Electron affinity, ionisation energy and band gap of films that contain gallium

For 8 films that contain gallium, the electron affinity, ionisation energy and band gap were calculated with LDA using VASP 6.6.1, and the results are collected in the table below. The crystal structures were relaxed beforehand with r2SCAN, a different method from the one used for the values here.

| crystal | crystal structure | film | electron affinity (eV) | ionisation energy (eV) | band gap (eV) |
|---|---|---|---|---|---|
| Al3GaO6(11-20) | R-3 | 9.8 Å | 4.66 | 8.04 | 3.378 |
| GaAs(110) | zinc blende | 4.0 Å | 3.95 | 5.43 | 1.477 |
| AlGa2As3(010) | Imm2 | 12.1 Å | 4.45 | 5.29 | 0.836 |
| SrGaSiH(11-20) | P3m1 | 4.2 Å | 3.42 | 4.05 | 0.629 |
| Ga5AsP3N(100) | Imm2 | 3.8 Å | 4.68 | 5.23 | 0.554 |
| GaInAs2(11-20) | R3m | 6.2 Å | 4.87 | 5.21 | 0.344 |
| Al2GaAs3(11-20) | P3m1 | 6.0 Å | 5.16 | 5.48 | 0.322 |
| Ga3As2P(100) | I-4m2 | 6.0 Å | 5.10 | 5.31 | 0.211 |

The largest electron affinity in the table belongs to Al2GaAs3(11-20) (5.16 eV). The smallest electron affinity belongs to SrGaSiH(11-20) (3.42 eV). Taken as a whole, the table suggests that a smaller band gap usually accompanies a larger electron affinity. An exception is Al3GaO6(11-20) compared with SrGaSiH(11-20): although the electron affinity of Al3GaO6(11-20) is larger (4.66 eV against 3.42 eV), its band gap is larger (3.378 eV against 0.629 eV).